The table below lists the formation energy, density and mean nearest-neighbour distance of 7 crystals of three elements, calculated with PBEsol in VASP.

```
crystal   structure  formation energy (eV/atom)  density (g/cm³)  mean nearest-neighbour distance (Å)
In3AgAu2        R3m                      -0.175            10.49                               2.7552
EuZnSb     P6_3/mmc                      -0.638             7.72                               2.8292
PdPt3Si4     P2_1/m                      -0.718            11.27                               2.4248
Nb2AsP       Pmn2_1                      -0.923             7.42                               2.5360
TaNb2N3       P-62m                      -1.255            10.69                               2.1930
Sc3Ga2N5       R-3m                      -1.300             5.45                               2.1801
Ti4AlN3    P6_3/mmc                      -1.656             4.88                               2.1649
```

- The formation energy ranges from -1.656 eV/atom for Ti4AlN3 up to -0.175 eV/atom for In3AgAu2.
- On the whole, crystals with a higher formation energy also tend to have a larger mean nearest-neighbour distance, although the trend is not without exceptions.
- The tendency does not hold for In3AgAu2 and EuZnSb. With a higher formation energy (-0.175 eV/atom against -0.638 eV/atom), In3AgAu2 still has a smaller mean nearest-neighbour distance (2.7552 Å against 2.8292 Å).